# Calculated minimum direct gap and effective hole mass for crystals of three elements

This entry collects minimum direct gap and effective hole mass of 11 crystals of three elements. We calculated everything with PBE, using VASP. All geometries had been relaxed with PBEsol before this step.

\begin{tabular}{lrrr}
\hline
crystal & structure & minimum direct gap (eV) & hole mass (mₑ) \\
\hline
MgV2O6 & C2/m & 2.737 & 3.500 \\
Si3GeO8 & P3 & 4.761 & 1.918 \\
Mg3Cd2O5 & Immm & 1.936 & 1.540 \\
LaNbO4 & Cmmm & 2.417 & 1.345 \\
AlB4N5 & R3m & 3.855 & 0.987 \\
Na3LiS4 & P-6m2 & 1.183 & 0.849 \\
NbBiO4 & P-4m2 & 0.869 & 0.773 \\
Sc4InN5 & C2/m & 1.352 & 0.524 \\
Zn8SeS7 & P3m1 & 1.680 & 0.439 \\
ZnGa2Se4 & I-4 & 1.504 & 0.275 \\
Zn6Te5Se & C2 & 1.222 & 0.198 \\
\hline
\end{tabular}

There is a general tendency for a larger effective hole mass to come with a larger minimum direct gap. Not every pair follows it. For Na3LiS4 the effective hole mass is 0.849 mₑ and for Zn8SeS7 it is 0.439 mₑ, but the minimum direct gap of Na3LiS4 (1.183 eV) is smaller than that of Zn8SeS7 (1.680 eV). Of all crystals in the table, Si3GeO8 has the largest minimum direct gap (4.761 eV) and NbBiO4 the smallest minimum direct gap (0.869 eV).